**Results for films that contain niobium: surface energy and density of states near the Fermi level**

This page gives calculated surface energy and density of states near the Fermi level for 12 films that contain niobium. The calculations were done in FLEUR at the PBE level.

```
crystal       crystal structure    film  surface energy (J/m²)  DOS within 0.2 eV of the Fermi level (states/eV per atom)
NbB(001)                   Cmcm   9.5 Å                   3.22                                                        0.3
Nb3Mo4(110)                C2/m   9.2 Å                   3.01                                                        1.0
NbWMo(010)                 Fmm2  11.4 Å                   2.79                                                        0.8
NbW(010)                   Cmme   9.1 Å                   2.68                                                        0.9
TaNbRu2(110)             P4/mmm   6.5 Å                   2.36                                                        0.9
Nb3W(110)                 Fm-3m   9.2 Å                   2.33                                                        1.1
NbSi2(0001)              P6_422  13.2 Å                   2.27                                                        0.7
NbAlRu2(110)             P4/mmm   4.4 Å                   2.19                                                        1.0
TiNb(100)                  Cmmm   9.8 Å                   1.92                                                        1.5
NbGe2(0001)              P6_222  11.4 Å                   1.74                                                        0.8
NbC(001)              rock salt   6.7 Å                   1.43                                                        0.4
TiNbGe2(010)               Cmmm   9.5 Å                   1.03                                                        0.7
```

Sorting by surface energy does not bring the density of states near the Fermi level into any recognisable order. The density of states near the Fermi level ranges from 0.3 states/eV per atom for NbB(001) up to 1.5 states/eV per atom for TiNb(100).